# Computed minimum direct gap, electron affinity and ionisation energy across films that contain gallium

In this experiment the minimum direct gap, electron affinity and ionisation energy of 9 films that contain gallium were computed with r2SCAN, and the unnamed code was used for all runs. The table collects the results. All calculations start from structures that were relaxed earlier with PBEsol.

```
crystal            crystal structure                     film  minimum direct gap (eV)  electron affinity (eV)  ionisation energy (eV)
AlGaInAs3(110)                C222_1                    5.5 Å                     0.56                   4.118                    4.32
Ga3InSb2AsP(010)                  Cm                    4.2 Å                     1.82                   3.673                    5.25
GaCuSe2(110)                   I-42d                    5.9 Å                     1.08                   4.708                    5.48
Ga3Sb2As(110)                 Cmc2_1                    4.1 Å                     1.95                   3.684                    5.49
AlGa3In2N6(10-10)               P31m                    9.9 Å                     1.59                   3.982                    5.57
AlGa4P2N3(11-20)                 R3m                    3.4 Å                     2.73                   3.279                    5.95
ZnGa2S4(101)                   I-42m                    4.6 Å                     2.48                   4.107                    6.59
ScGaO3(11-20)                    R3c                    5.2 Å                     3.52                   3.343                    6.85
GaInO3(100)                        –  13 Å, In at the surface                     2.50                   4.551                    7.02
```

The largest minimum direct gap in this set belongs to ScGaO3(11-20) (3.52 eV) and the smallest to AlGaInAs3(110) (0.56 eV). As a rule, where the ionisation energy is higher, the minimum direct gap is larger too.

The ionisation energy of GaCuSe2(110) is higher than that of Ga3InSb2AsP(010), 5.48 eV compared with 5.25 eV, and still its minimum direct gap is smaller: 1.08 eV for GaCuSe2(110), 1.82 eV for Ga3InSb2AsP(010). A mean minimum direct gap of 1.44 eV is found for the 3 crystals that contain arsenic, compared with 2.32 eV for all others.